## Computed distance to the site's neighbours and maximum atomic spin moment for point defects in crystals that contain lead

This table lists 7 point defects in crystals that contain lead. For each one it gives the distance to the site's neighbours and maximum atomic spin moment. All values were calculated with rev-vdW-DF2 in VASP.

```
crystal  crystal structure                      defect  mean distance to neighbours (Å)  max. spin moment of an atom (μB)
SnPb3O4               P4mm  Cu-doped, cell of 32 atoms                            1.983                             0.514
PbO                 P4/nmm                    6.25% Ag                            2.136                             0.364
PbHClO                Pnma  Sb-doped, cell of 32 atoms                            2.215                             0.325
PbC2O4                 P-1   N-doped, cell of 28 atoms                            1.308                             0.263
ZnPb2O3               P4mm                    12.5% In                            2.230                             0.236
HgPbS2                 R3m  Cu-doped, cell of 28 atoms                            2.316                             0.230
CdPb2I6               P3m1  Ag-doped, cell of 36 atoms                            3.014                             0.157
```

Which crystal has the largest distance to the site's neighbours? That's Ag-doped CdPb2I6, at 3.014 Å. The smallest belongs to N-doped PbC2O4, at 1.308 Å. The maximum atomic spin moment and the distance to the site's neighbours mostly pull in opposite directions. The crystals with the larger maximum atomic spin moment tend to have the smaller distance to the site's neighbours. The trend isn't perfect. Compare PbO with 6.25% Ag with N-doped PbC2O4. Maximum atomic spin moment: 0.364 μB and 0.263 μB. Distance to the site's neighbours: 2.136 Å and 1.308 Å. So PbO with 6.25% Ag has the larger maximum atomic spin moment, but its distance to the site's neighbours is larger.